For 7 carbon interstitials, I calculated the maximum shift of a host atom and defect formation energy with PBE in Quantum ESPRESSO 7.5. The results are in the table below.

\begin{tabular}{lrrrr}
\hline
crystal & crystal structure & defect & max. shift of a host atom (Å) & defect formation energy (eV) \\
\hline
ZrHf3N4 & I4/mmm & C interstitial, cell of 33 atoms & 1.43 & 4.26 \\
Hf4TiCN4 & R3m & C interstitial, cell of 31 atoms & 1.29 & 3.73 \\
ZrHfMo4 & F-43m & C interstitial, cell of 25 atoms & 0.53 & 1.09 \\
RuO2 & P4\_2/mnm & C interstitial, cell of 25 atoms & 0.42 & 3.25 \\
Zr & P6/mmm & C interstitial, cell of 37 atoms & 0.19 & -1.58 \\
MnNi3 & Cu3Au type & C interstitial, cell of 33 atoms & 0.07 & 0.28 \\
Mo2N & P6\_3/mmc & C interstitial, cell of 25 atoms & 0.06 & -0.55 \\
\hline
\end{tabular}

Of the crystals in the table, the C interstitial in ZrHf3N4 has the highest defect formation energy, at 4.26 eV, and the C interstitial in Zr has the lowest defect formation energy, at -1.58 eV. There is a general tendency for the defect formation energy to be higher where the maximum shift of a host atom is larger. This does not hold for the C interstitial in ZrHfMo4 and the C interstitial in RuO2. The maximum shift of a host atom of the C interstitial in ZrHfMo4 is larger, at 0.53 Å against 0.42 Å, but its defect formation energy is lower, at 1.09 eV against 3.25 eV. The defects in question are neutral. In computing their energies, atoms are taken to be exchanged with the pure elements.